The table below lists the mean nearest-neighbour distance, density, minimum direct gap and formation energy of 16 crystals of space group Amm2, and every value in it was calculated with PBE in VASP 6.6.1.

```
crystal      mean nearest-neighbour distance (Å)  density (g/cm³)  minimum direct gap (eV)  formation energy (eV/atom)
Ag4SeS                                    2.4823             6.34                      0.7                      -0.066
Al3BSbAs2P                                2.2769             3.76                      0.9                      -0.233
In5PS4Cl2                                 2.6073             3.70                      1.1                      -0.472
Sc2Ga3InN6                                2.1125             6.24                      0.8                      -0.517
K6SbPTe8                                  2.9584             3.67                      0.3                      -0.638
RbNa2S3                                   2.5806             2.28                      1.6                      -0.820
TiPbS3                                    2.3769             4.93                      1.1                      -0.839
Li5PS4Cl2                                 2.2352             1.94                      2.8                      -1.238
MgCd2SnO4                                 2.0776             5.67                      0.9                      -1.359
Mg3Zn5O8                                  1.9688             4.26                      1.7                      -1.879
MgZnO2                                    2.1330             5.10                      2.7                      -2.014
Li8TiGeO8                                 1.8769             2.80                      4.5                      -2.226
Zr2HfPb3O9                                2.1153             8.40                      2.9                      -2.529
Ba3ZrHfSnO9                               2.2694             7.02                      3.7                      -2.961
Ba2SrTi3O9                                2.0623             5.53                      2.6                      -3.139
ZrHf2TiO8                                 2.0044             7.79                      2.9                      -3.321
```

There is a clear trend between the formation energy and the mean nearest-neighbour distance. On the whole, the crystals with a higher formation energy also show a larger mean nearest-neighbour distance. The comparison of MgCd2SnO4 with Ba3ZrHfSnO9 goes against the trend. Although MgCd2SnO4 has the higher formation energy of the two, -1.359 eV/atom rather than -2.961 eV/atom, its mean nearest-neighbour distance is smaller: 2.0776 Å against 2.2694 Å. Of all the crystals listed, K6SbPTe8 has the largest mean nearest-neighbour distance (2.9584 Å) and Li8TiGeO8 the smallest (1.8769 Å).